Using FLEUR at the LDA level, I obtained the density of states near the Fermi level and Fermi velocity of 15 crystals of space group P3m1 that contain carbon, as listed below. Before these calculations, I relaxed the crystal structures with PBEsol. The column of mean atomic mass needs no calculation, since the formula determines it.

\begin{tabular}{lrrr}
\hline
crystal & DOS within 0.2 eV of the Fermi level (states/eV per atom) & mean atomic mass (u) & mean Fermi velocity (×10⁵ m/s) \\
\hline
HfCrC & 1.098 & 80.83 & 1.653 \\
TiMoC & 0.646 & 51.94 & 2.084 \\
NbVC & 0.621 & 51.95 & 2.343 \\
TaVC & 0.419 & 81.30 & 2.534 \\
VWCN & 0.211 & 65.20 & 2.866 \\
NbWSiC & 0.664 & 79.21 & 2.959 \\
NbSiC2 & 0.597 & 36.25 & 3.018 \\
TaSiC2 & 0.503 & 58.26 & 3.269 \\
ZrMoCN & 0.687 & 53.30 & 3.272 \\
TaNbC & 0.323 & 95.29 & 3.374 \\
HfMoCN & 0.352 & 75.11 & 3.594 \\
HfWCN & 0.360 & 97.09 & 3.687 \\
WMoSiC & 0.345 & 79.97 & 4.406 \\
Ge3C & 0.221 & 57.48 & 4.589 \\
ZrNbCN & 0.202 & 52.54 & 4.891 \\
\hline
\end{tabular}

The Fermi velocity is highest for ZrNbCN, with 4.891 ×10⁵ m/s, and lowest for HfCrC, with 1.653 ×10⁵ m/s. In most cases, the crystal with the higher density of states near the Fermi level has the lower Fermi velocity. Not every pair follows this. For ZrMoCN the density of states near the Fermi level is 0.687 states/eV per atom and for TaVC it is 0.419 states/eV per atom, so ZrMoCN has the higher density of states near the Fermi level, yet the Fermi velocity of ZrMoCN, 3.272 ×10⁵ m/s, is higher than that of TaVC, 2.534 ×10⁵ m/s. Comparing HfWCN with VWCN gives another exception: although HfWCN has the higher density of states near the Fermi level, 0.360 states/eV per atom against 0.211 states/eV per atom, its Fermi velocity (3.687 ×10⁵ m/s) is higher than that of VWCN (2.866 ×10⁵ m/s). The mean Fermi velocity is 2.581 ×10⁵ m/s among the 3 crystals that contain vanadium and 3.400 ×10⁵ m/s among the others.